Worked example: defect formation energy, outward shift of the neighbours and density of states near the Fermi level of point defects in crystals that contain carbon

The defect formation energy, outward shift of the neighbours and density of states near the Fermi level of 6 point defects in crystals that contain carbon were calculated with PBE. The program was VASP. The results are in the table.

```
crystal    crystal structure                               defect  defect formation energy (eV)  mean outward shift of neighbours (Å)  DOS within 0.4 eV of the Fermi level (states/eV per atom)
BaHfCCl                  R3m   Cl-on-C antisite, cell of 28 atoms                         0.082                                 0.360                                                      0.379
Hf2CN                   R-3m    N-on-C antisite, cell of 28 atoms                        −1.377                                 0.017                                                      0.238
ZrNbCN                P4/mmm          C vacancy, cell of 31 atoms                         0.776                                 0.076                                                      0.393
TiNb2CN2                I4mm         Ti vacancy, cell of 29 atoms                         2.825                                 0.088                                                      0.389
Si2GeSnC2               P3m1         Sn vacancy, cell of 23 atoms                         3.593                                 0.044                                                      0.253
Hf3TiC4                 Cmmm  Hf-on-Ti antisite, cell of 32 atoms                        −0.437                                 0.039                                                      0.151
```

As a rule, the outward shift of the neighbours is larger in the crystals whose density of states near the Fermi level is higher. The rule is not strict. Not every pair follows the trend. Take the C vacancy in ZrNbCN and the Cl-on-C antisite in BaHfCCl, with a density of states near the Fermi level of 0.393 states/eV per atom and 0.379 states/eV per atom. The outward shift of the neighbours values are 0.076 Å and 0.360 Å. So the outward shift of the neighbours of the C vacancy in ZrNbCN is smaller, against the trend. We treat neutral defects only. Atoms are exchanged with the pure elements, and the energies are given on that basis.